## Calculated mean nearest-neighbour distance, formation energy and effective electron mass of crystals that contain gallium

Below are calculated values of mean nearest-neighbour distance, formation energy and effective electron mass for 10 crystals that contain gallium. The calculations used PBEsol in VASP 6.6.1.

```
crystal         structure  mean nearest-neighbour distance (Å)  formation energy (eV/atom)  electron mass (mₑ)
AlGa3Cu4O8          P-3m1                                1.879                       -1.59               0.551
Al4GaN5              R-3m                                2.034                       -1.16               0.421
HfGaAu       half-Heusler                                2.677                       -0.53               0.364
AlGa2Ag3S6           P31m                                2.405                       -0.52               0.324
Al2GaInN4          P4/mmm                                2.039                       -0.55               0.264
AlGa5As4P2             R3                                2.397                       -0.35               0.105
AlGaTlP3             Imm2                                2.406                       -0.23               0.084
Ga2S3                R-3c                                2.383                       -0.57               0.073
Al2Ga3As5             R3m                                2.454                       -0.36               0.055
Al2GaIn3As6         P-4m2                                2.512                       -0.28               0.031
```

The highest formation energy here is -0.23 eV/atom, for AlGaTlP3. The lowest is -1.59 eV/atom, for AlGa3Cu4O8. Where the formation energy is higher, the mean nearest-neighbour distance is mostly larger too. Compare AlGa5As4P2 with HfGaAu. The formation energy of AlGa5As4P2 is higher, at -0.35 eV/atom versus -0.53 eV/atom. Its mean nearest-neighbour distance, at 2.397 Å versus 2.677 Å, is smaller all the same.

Calculations of this kind do not show whether all of these crystals can be made. Some exist only on paper.